### Calculated minimum optical phonon frequency, band gap and lattice parameter a of crystals of space group P3m1

The table lists the minimum optical phonon frequency, band gap and lattice parameter a of 18 crystals of space group P3m1. All values were calculated with LDA in Quantum ESPRESSO 7.5.

```
crystal     min. optical phonon at Γ (cm⁻¹)  band gap (eV)  a (Å)
MgCd2Te2Se                             26.4            0.8   4.43
ZnCd2Te2Se                             26.3            0.0   4.34
Cd2TeS                                 30.2            0.0   4.30
BeCd2Te2Se                             25.3            0.5   4.23
AlGaSbAs                               48.7            0.3   4.12
CaZnSeS                               −32.3            1.8   4.05
Zn2SeS                                 60.8            1.5   3.83
GaAlP2                                 87.5            1.3   3.81
YScN2                                 228.8            1.2   3.80
GaBSbP                                 75.4            0.6   3.71
YInN2                                 107.8            0.5   3.69
YGaN2                                 120.6            1.1   3.48
Al2PN                                 144.3            0.0   3.44
YAlN2                                 171.3            1.9   3.43
Al2CS                                 146.0            1.5   3.41
GaB2P3                                106.0            0.0   3.37
GaAl3N4                               132.9            3.5   3.11
HfMoCN                                149.6            0.0   2.95
```

As a rule here, the minimum optical phonon frequency is lower in crystals whose lattice parameter a is larger. Compare YScN2 with GaB2P3. With 3.80 Å against 3.37 Å, YScN2 has the larger lattice parameter a. Its minimum optical phonon frequency, however, is higher, at 228.8 cm⁻¹ against 106.0 cm⁻¹. YScN2 has the highest minimum optical phonon frequency in the table, 228.8 cm⁻¹. The lowest minimum optical phonon frequency belongs to CaZnSeS, at −32.3 cm⁻¹. The minimum optical phonon frequency drops steadily along YAlN2 171.3 cm⁻¹, YGaN2 120.6 cm⁻¹, YInN2 107.8 cm⁻¹, where one element moves down its group. Compare Zn2SeS and YScN2. Their lattice parameters a nearly match at 3.83 Å and 3.80 Å, while their minimum optical phonon frequencies are 60.8 cm⁻¹ and 228.8 cm⁻¹.

LDA usually gives band gaps that are smaller than those measured. A negative frequency in this table stands for an imaginary one. It means the structure is not stable in this form.